For this exercise we took 7 crystals of space group P2_1/m and calculated their bulk modulus, shear modulus and mean nearest-neighbour distance with PET-OMat-S, using UPET. The results are in the table.

```
crystal,bulk modulus (GPa),shear modulus (GPa),mean nearest-neighbour distance (Å)
Nb2CrMoN2,271.7,138.3,2.1170
Ti2BC,202.7,135.2,2.0179
MnRuP2,193.4,108.0,2.2951
Ta4CN,247.9,105.3,2.1852
HfTiCo2Si2,174.5,93.9,2.4179
Ti2NiPdSi2,165.0,82.7,2.4243
Al3CoNi2,161.0,69.7,2.4735
```

The shear modulus and the mean nearest-neighbour distance tended to move in opposite directions. Crystals whose shear modulus was higher mostly had a mean nearest-neighbour distance that was smaller. Not all crystals followed this. Compared with Ti2BC, Nb2CrMoN2 had a higher shear modulus, 138.3 GPa against 135.2 GPa, and still a larger mean nearest-neighbour distance, 2.1170 Å against 2.0179 Å. Of all the crystals, Al3CoNi2 had the largest mean nearest-neighbour distance (2.4735 Å), while Ti2BC had the smallest (2.0179 Å).